In the table, calculated values of the ionisation energy and mean nearest-neighbour distance are given for 18 films with (11-20) faces. The calculations were performed with VASP at the r2SCAN level.

```
crystal            crystal structure    film  ionisation energy (eV)  mean nearest-neighbour distance (Å)
Al2O3(11-20)                     R3m   6.0 Å                    6.92                               1.7722
MgS(11-20)                  wurtzite  18.1 Å                    6.76                               2.4167
CsClO3(11-20)                    R3m   9.5 Å                    6.65                               1.8258
Zn2CdSeS2(11-20)                P3m1   5.9 Å                    6.11                               2.3473
Zn3Te2Se(11-20)                 P3m1   4.3 Å                    5.76                               2.4755
ZnCdO2(11-20)                    R3m   5.1 Å                    5.74                               1.9506
Cd5Te4S(11-20)                   R3m   4.5 Å                    5.73                               2.6779
ZnCdTe2(11-20)                  P3m1   8.8 Å                    5.64                               2.6558
AlGa2In2P5(11-20)                R3m   6.0 Å                    5.63                               2.3912
GaInP2(11-20)                   P3m1  10.0 Å                    5.51                               2.3885
HgCdTe2(11-20)                  P3m1   9.2 Å                    5.46                               2.7866
AlInSbP(11-20)                  P3m1   8.5 Å                    5.37                               2.4611
Pb3Se2S(11-20)                 P-3m1   4.3 Å                    4.94                               2.7716
Sn3TeSeS(11-20)                 P3m1   4.2 Å                    4.94                               2.7289
ScAlN2(11-20)                    R3m   6.6 Å                    4.42                               1.8939
LaCuO2(11-20)                   R-3m   3.8 Å                    4.19                               1.8960
LiBC(11-20)                 P6_3/mmc   4.1 Å                    3.97                               1.6852
CaSiGe(11-20)                    R3m   9.7 Å                    3.24                               2.5998
```

No clear relation between the mean nearest-neighbour distance and the ionisation energy is apparent in this table. The extremes of the mean nearest-neighbour distance are given by HgCdTe2(11-20) with 2.7866 Å at the upper end and by LiBC(11-20) with 1.6852 Å at the lower end.